Results for crystals that contain zinc: Debye temperature and density

Calculated values of Debye temperature and density are reported here for 6 crystals that contain zinc. All calculations used SevenNet-0 as implemented in SevenNet 0.13.0.

```
crystal     structure  elastic Debye temperature (K)  density (g/cm³)
HfZn3AlGa2       C2/m                         261.26              7.0
ZnHg2S3          P3m1                         178.64              6.3
Zn7HgTe2S6       P3m1                         232.30              4.9
Zn2Al3GaO8         Cm                         536.72              4.7
Zn2GaAgS4       I-42m                         283.73              4.3
ZnS          wurtzite                         337.59              4.0
```

Where the Debye temperature is higher, the density is usually lower. The tendency does not hold for HfZn3AlGa2 compared with ZnHg2S3. With Debye temperature values of 261.26 K and 178.64 K, their densities are 7.0 g/cm³ and 6.3 g/cm³, so the density of HfZn3AlGa2 is higher. The highest density in the table belongs to HfZn3AlGa2 (7.0 g/cm³), the lowest to ZnS (4.0 g/cm³).